## Computed Debye temperature and minimum optical phonon frequency for a set of crystals of space group C222

The Debye temperature and minimum optical phonon frequency given here for 9 crystals of space group C222 were obtained by calculation, with PET-OMat-S as the method and UPET 0.3.1 as the code.

| crystal | elastic Debye temperature (K) | min. optical phonon at Γ (cm⁻¹) |
|---|---|---|
| AgAuSn8 | 114 | 21 |
| NiAgSn8 | 148 | 34 |
| NiAuSn8 | 160 | 38 |
| CuPdSn8 | 165 | 48 |
| NiCuSn8 | 178 | 44 |
| Hf3WO8 | 309 | 107 |
| TaW2Ge6 | 370 | 101 |
| Si11Ge | 470 | 39 |
| ZrTaW2Si8 | 511 | 107 |

With one element stepping down its group through NiCuSn8 44 cm⁻¹, NiAgSn8 34 cm⁻¹, NiAuSn8 38 cm⁻¹, the minimum optical phonon frequency follows no single direction. As a broad tendency, the crystals with a higher minimum optical phonon frequency are also the ones with a higher Debye temperature, though not in every case. The tendency does not hold for CuPdSn8 and Si11Ge. Here the crystal with the higher minimum optical phonon frequency is CuPdSn8 (48 cm⁻¹ against 39 cm⁻¹), but the Debye temperature of CuPdSn8 (165 K) is lower than that of Si11Ge (470 K). A mean minimum optical phonon frequency of 105 cm⁻¹ is found for the 3 crystals that contain tungsten, and one of 37 cm⁻¹ for the remaining crystals.